The band gaps of 6 crystals of space group C2 were calculated with LDA in VASP and are gathered in the table that follows. The geometries are taken from an earlier relaxation carried out with r2SCAN. The mean atomic mass in the table is not a calculated result but follows directly from the chemical formula.

```
crystal,mean atomic mass (u),band gap (eV)
Ni3Pd3C2,64.92,0.00
V2Mo8Si3Ge3,73.23,0.00
AlGaInSbAs2,80.52,0.00
CaMn2Si4O12,23.91,0.21
Y2ScCu2AgO6,46.14,2.44
Si2SnO6,30.10,3.32
```

A mean band gap of 1.99 eV is found for the 3 crystals that contain oxygen, compared with 0.00 eV for all other entries. Sorting the table by band gap shows the mean atomic mass changing in the opposite direction in most cases, if not in all. Not every pair follows it, however. For Y2ScCu2AgO6 the band gap is 2.44 eV and for CaMn2Si4O12 it is 0.21 eV, so Y2ScCu2AgO6 has the larger band gap, but its mean atomic mass of 46.14 u is higher than the 23.91 u found for CaMn2Si4O12.

With LDA, calculated band gaps tend to fall below the measured values.